A table of effective electron mass and minimum direct gap for crystals that contain silver

For 6 crystals that contain silver, the effective electron mass and minimum direct gap were calculated with vdW-DF-C09 using SIESTA, and the results are given below. The calculations used crystal structures that had been relaxed beforehand with PBEsol.

```
crystal            electron mass (mₑ)  minimum direct gap (eV)
ScInAg2F6 (Fm-3m)               0.229                    0.405
LuAgAs4O12 (P-1)                0.414                    0.755
Ag2H6SeSO10 (P1)                0.600                    1.689
Li3AgH8N4 (I-4)                 0.505                    2.163
LuNb4AgO12 (P-1)                1.795                    2.373
LuTa4AgO12 (P-1)                1.453                    2.478
```

The minimum direct gap ranges from 0.405 eV for ScInAg2F6 to 2.478 eV for LuTa4AgO12. As a tendency, the effective electron mass increases with the minimum direct gap, so crystals with a larger minimum direct gap mostly show a larger effective electron mass. Li3AgH8N4 and Ag2H6SeSO10 break the pattern. The minimum direct gap is 2.163 eV for Li3AgH8N4 and 1.689 eV for Ag2H6SeSO10, yet the effective electron mass of Li3AgH8N4, 0.505 mₑ, is smaller than the 0.600 mₑ of Ag2H6SeSO10.